Crystals of space group P3m1: Debye temperature, elastic constant C12 and elastic constant C11

The following values of Debye temperature, elastic constant C12 and elastic constant C11 were calculated for 12 crystals of space group P3m1 with PET-OMat-S, using UPET 0.3.1. Unlike the other columns, the mean atomic mass follows directly from the formula.

| crystal | elastic Debye temperature (K) | mean atomic mass (u) | C12 (GPa) | C11 (GPa) |
|---|---|---|---|---|
| CuAuBiSb | 147.21 | 147.8 | 68.99 | 95 |
| CoCuSe2 | 163.33 | 70.1 | 56.23 | 72 |
| MgCd5Te3Se3 | 170.58 | 100.5 | 31.90 | 59 |
| Cd3TeS2 | 182.42 | 88.2 | 33.29 | 68 |
| Ni3PtSiGe | 311.86 | 78.6 | 198.64 | 286 |
| CrFeCN | 352.37 | 33.5 | 211.45 | 275 |
| HfCrC | 353.41 | 80.8 | 75.19 | 308 |
| MnFeCo | 555.89 | 56.6 | 105.93 | 395 |
| Ti2AlW2C3 | 558.44 | 65.8 | 123.14 | 397 |
| ZrHfCrN3 | 570.54 | 60.6 | 133.67 | 433 |
| ScAl5N6 | 791.07 | 22.0 | 117.41 | 329 |
| Al4GaB7N12 | 1105.31 | 17.6 | 170.12 | 464 |

At 211.45 GPa, the elastic constant C12 of CrFeCN is the highest in the set. That of MgCd5Te3Se3, 31.90 GPa, is the lowest. Across the table, the elastic constant C12 generally falls as the mean atomic mass rises. The tendency does not hold for Ni3PtSiGe and MnFeCo. Although Ni3PtSiGe has the higher mean atomic mass, 78.6 u compared with 56.6 u, its elastic constant C12 of 198.64 GPa is higher than the 105.93 GPa of MnFeCo. Crystals that contain nitrogen, 4 in number, average an elastic constant C12 of 158.16 GPa. The rest average 86.66 GPa.